### Crystals that contain lead and their calculated mean nearest-neighbour distance, band gap, density and formation energy

Calculated values of the mean nearest-neighbour distance, band gap, density and formation energy are reported for 10 crystals that contain lead. All calculations were performed with GPAW 26.7.0 at the rSCAN level.

```
crystal           structure  mean nearest-neighbour distance (Å)  band gap (eV)  density (g/cm³)  formation energy (eV/atom)
ZrAl2PbO6             I-42m                               1.9942          2.211              7.2                       -2.81
SiPbC2                 P3m1                               2.0005          0.558              7.7                        0.79
PbTiO3     cubic perovskite                               2.1300          1.881              8.3                       -2.51
CdPbS2                 P3m1                               2.6103          1.409              5.3                       -0.61
HgPbS2                 P3m1                               2.6362          1.020              6.4                       -0.34
CdPbSe2                P3m1                               2.7234          1.191              5.9                       -0.57
CdPbTe2                P3m1                               2.9065          1.006              5.9                       -0.39
Ag3Pb                 Fm-3m                               2.9658          0.000             11.0                        0.09
PbSe              rock salt                               3.0875          0.593              8.1                       -0.67
AgPb3                 Fm-3m                               3.3028          0.000             10.9                        0.15
```

As a general tendency, crystals whose mean nearest-neighbour distance is larger have a smaller band gap. This tendency is not followed by CdPbSe2 and SiPbC2. Although the mean nearest-neighbour distance of CdPbSe2 is larger (2.7234 Å against 2.0005 Å), its band gap of 1.191 eV is larger than the 0.558 eV of SiPbC2. For the series CdPbS2 2.6103 Å, CdPbSe2 2.7234 Å, CdPbTe2 2.9065 Å, obtained by moving one element down its group, each step is accompanied by an increase in mean nearest-neighbour distance.